## Results for films with (010) faces: surface energy and density of states near the Fermi level

The table lists the surface energy and density of states near the Fermi level of 12 films with (010) faces, all calculated with LDA in VASP 6.6.1.

| crystal | crystal structure | film | surface energy (J/m²) | DOS within 0.2 eV of the Fermi level (states/eV per atom) |
|---|---|---|---|---|
| VRuO4(010) | Cmmm | 13.1 Å | 1.03 | 0.6 |
| VWO4(010) | Cmmm | 10.1 Å | 1.30 | 0.6 |
| TaNbW2O8(010) | Cmmm | 3.5 Å | 1.73 | 0.5 |
| WP2(010) | Cmc2_1 | 5.5 Å | 1.76 | 0.8 |
| Ni2SiGe(010) | P2_1/m | 6.7 Å | 2.03 | 0.4 |
| TiTaAl4(010) | Amm2 | 5.8 Å | 2.04 | 0.6 |
| TiSi(010) | Pnma | 7.2 Å | 2.31 | 0.7 |
| NiPtSi2(010) | Pmc2_1 | 22.9 Å | 2.44 | 0.4 |
| ZrTiSi2(010) | Pmc2_1 | 5.1 Å | 2.59 | 1.1 |
| NbMo5(010) | Cmmm | 20.0 Å | 3.23 | 0.7 |
| HfTiN2(010) | C2/m | 7.7 Å | 3.26 | 0.6 |
| FeNiB2(010) | Amm2 | 7.0 Å | 3.57 | 0.6 |

FeNiB2(010) reaches the highest surface energy in the table (3.57 J/m²), while VRuO4(010) has the lowest (1.03 J/m²). The density of states near the Fermi level and the surface energy show no clear relation in this table. Crystals that contain oxygen (3 in the table) reach a mean surface energy of 1.35 J/m², compared with 2.58 J/m² for the rest.